# Computed distance to the site's neighbours and substitution energy for aluminium-doped crystals that contain sulfur

All values in the table were calculated with r2SCAN in VASP and give the distance to the site's neighbours and substitution energy of 8 aluminium-doped crystals that contain sulfur.

```
crystal	crystal structure	defect	mean distance to neighbours (Å)	substitution energy (eV)
Zn2SeS	P6_3mc	Al-doped, cell of 32 atoms	2.38	1.30
Mg2Zn4Se3S3	P3m1	Al-doped, cell of 36 atoms	2.35	1.17
Zn3Cd3SeS5	Cm	Al-doped, cell of 24 atoms	2.36	0.85
CdZnS2	P-4m2	Al-doped, cell of 32 atoms	2.29	0.35
MgCdS2	R-3m	Al-doped, cell of 28 atoms	2.52	0.30
Sn4Se3S5	R3m	Al-doped, cell of 24 atoms	2.53	-0.60
Cd4Hg2SeS5	P3m1	Al-doped, cell of 36 atoms	2.37	-1.42
Cu2ZnSnS4	I-42m	Al-doped, cell of 32 atoms	2.28	-1.89
```

The substitution energy is highest for Al-doped Zn2SeS (1.30 eV) and lowest for Al-doped Cu2ZnSnS4 (-1.89 eV). No clear relation between distance to the site's neighbours and substitution energy appears in these data. For Al-doped Zn2SeS and Al-doped Cd4Hg2SeS5, the distance to the site's neighbours is almost the same (2.38 Å, 2.37 Å), while the substitution energy differs clearly (1.30 eV, -1.42 eV). Defect energies are for neutral defects, with atoms exchanged with the pure elements.